The table lists the work function and density of states near the Fermi level of 14 films with (11-20) faces. All values were calculated with PBE in GPAW 26.7.0. The structures used here come from an earlier relaxation with PBEsol.

| crystal | crystal structure | film | work function (eV) | DOS within 0.2 eV of the Fermi level (states/eV per atom) |
|---|---|---|---|---|
| Sr3La2Si10(11-20) | – | 10 Å, La at the surface | 3.81 | 0.420 |
| TiTaC(11-20) | – | 9 Å, Ta at the surface | 3.41 | 0.770 |
| HfSn(11-20) | R-3m | 8.0 Å | 3.64 | 0.513 |
| Li2Hf3Sn5(11-20) | – | 8 Å, Li at the surface | 3.52 | 0.656 |
| TaRu(11-20) | R-3m | 8.7 Å | 4.00 | 1.074 |
| AlCu(11-20) | R-3m | 9.6 Å | 4.30 | 0.375 |
| CdGeAsP(11-20) | R3m | 6.2 Å | 5.03 | 0.298 |
| AlAg(11-20) | R-3m | 5.8 Å | 3.95 | 0.321 |
| TaN(11-20) | – | 7 Å, Ta at the surface | 4.41 | 0.518 |
| FeCo(11-20) | WC type | 3.6 Å | 3.29 | 0.994 |
| TaInS2(11-20) | P-6m2 | 6.6 Å | 4.23 | 0.325 |
| CoCu(11-20) | WC type | 3.7 Å | 3.72 | 0.981 |
| SnTeSe(11-20) | P3m1 | 8.3 Å | 4.58 | 0.452 |
| Ti(11-20) | hcp | 4.3 Å | 3.38 | 1.850 |

Sorting by density of states near the Fermi level roughly reverses the order by work function. Crystals with a higher density of states near the Fermi level mostly have a smaller work function. One exception is TaRu(11-20). It has a higher density of states near the Fermi level than HfSn(11-20) (1.074 states/eV per atom against 0.513 states/eV per atom), but its work function is larger (4.00 eV against 3.64 eV). The density of states near the Fermi level is highest for Ti(11-20) and lowest for CdGeAsP(11-20). The values are 1.850 states/eV per atom and 0.298 states/eV per atom.